For 9 crystals of space group P-6m2 that contain phosphorus, the mean nearest-neighbour distance and minimum optical phonon frequency were calculated with PBE+D3(BJ) in VASP 6.6.1, and the results are collected below. The mean atomic mass in the table is not a result of the calculations but follows directly from the formula.

```
crystal     mean nearest-neighbour distance (Å)  min. optical phonon at Γ (cm⁻¹)  mean atomic mass (u)
B4PN3                                     1.571                             −482                 14.53
AlB5P6                                    1.938                             −434                 22.24
AlPN2                                     1.814                             −427                 21.49
Al2B2Sb3P                                 2.451                             −402                 58.98
Al2B2As3P                                 2.199                             −350                 41.42
AlBP2                                     2.096                             −245                 24.93
InBPN                                     1.970                             −138                 42.65
Al2B2AsPN2                                1.851                             −102                 26.19
WMoP2Cl2                                  2.494                               36                 68.77
```

On the whole, the mean atomic mass is higher where the minimum optical phonon frequency is higher, although the rule is not strict. One exception is Al2B2AsPN2, which has a higher minimum optical phonon frequency than Al2B2Sb3P (−102 cm⁻¹ against −402 cm⁻¹) but a lower mean atomic mass (26.19 u against 58.98 u). At 36 cm⁻¹, the minimum optical phonon frequency of WMoP2Cl2 is the highest in the table. At the other end stands B4PN3, whose minimum optical phonon frequency of −482 cm⁻¹ is the lowest.

In the table of phonon frequencies, a negative entry stands for an imaginary frequency, and such a frequency tells us that the structure is not stable in this form.